# Mean nearest-neighbour distance, refractive index and minimum optical phonon frequency in crystals of space group Cmmm that contain oxygen

This table covers 10 crystals of space group Cmmm that contain oxygen. For each, it gives the mean nearest-neighbour distance, refractive index and minimum optical phonon frequency. We calculated them with PBE in Quantum ESPRESSO 7.5.

```
crystal    mean nearest-neighbour distance (Å)  long-wavelength refractive index  min. optical phonon at Γ (cm⁻¹)
ScNbN2O                                 1.9565                              2.55                             74.8
ZrTiO4                                  2.0040                              2.53                           -213.5
Zr2HfTiO8                               2.0372                              2.35                             48.0
Ta2O5                                   1.9489                              2.31                            -35.3
NbAlO4                                  1.9578                              2.27                            -93.9
TaInO4                                  2.0208                              2.23                            -39.6
ZrHfO4                                  2.1069                              2.19                            107.0
HfSn3O8                                 2.0931                              2.16                             96.8
TaAlO4                                  1.9574                              2.15                            101.0
SiGe3O8                                 1.8471                              2.06                            168.3
```

Of all crystals here, SiGe3O8 has the highest minimum optical phonon frequency, with 168.3 cm⁻¹. At the other end is ZrTiO4, with -213.5 cm⁻¹. The refractive index tends to fall as the minimum optical phonon frequency rises. When the minimum optical phonon frequency is higher, the refractive index is mostly lower.

ScNbN2O and NbAlO4 go against this trend. ScNbN2O has the higher minimum optical phonon frequency of the two, 74.8 cm⁻¹ against -93.9 cm⁻¹. Yet its refractive index is higher: 2.55 against 2.27. Zr2HfTiO8 likewise goes against the tendency when set beside TaInO4. Its minimum optical phonon frequency of 48.0 cm⁻¹ exceeds the -39.6 cm⁻¹ of TaInO4. However, the refractive index of Zr2HfTiO8 is higher: 2.35, against 2.23 for TaInO4. In the table, a negative frequency stands for an imaginary one. An imaginary frequency means the structure is not stable in this form.